# Net spin moment per atom outside the frozen 4f shells, formation energy and volume per atom in crystals of space group P4/mmm

We calculated the net spin moment per atom outside the frozen 4f shells, formation energy and volume per atom of 6 crystals of space group P4/mmm. The method was PBE. The program was VASP 6.6.1. The results are collected in the table below.

| crystal | net moment per atom, without frozen 4f (μB) | formation energy (eV/atom) | volume per atom (Å³) |
|---|---|---|---|
| Tb4Ga16Co3 | 0.000 | −0.51 | 17.66 |
| PrSmV4Ge4 | 0.000 | −0.51 | 18.33 |
| Dy4Ga16Co3 | 0.000 | −0.51 | 17.54 |
| Er4Mn3Ga8Ge8 | 0.029 | −0.35 | 17.79 |
| SmIn3Co | 0.060 | −0.22 | 21.86 |
| Tb2FeHg8 | 0.186 | −0.14 | 23.93 |

Now compare the volume per atom with the formation energy. Crystals with a larger volume per atom mostly have a higher formation energy as well. This is a tendency, not a strict rule. The trend has exceptions, and PrSmV4Ge4 and Er4Mn3Ga8Ge8 are one example. PrSmV4Ge4 has a larger volume per atom than Er4Mn3Ga8Ge8 (18.33 Å³ versus 17.79 Å³). Still, the formation energy of PrSmV4Ge4 is lower (−0.51 eV/atom versus −0.35 eV/atom).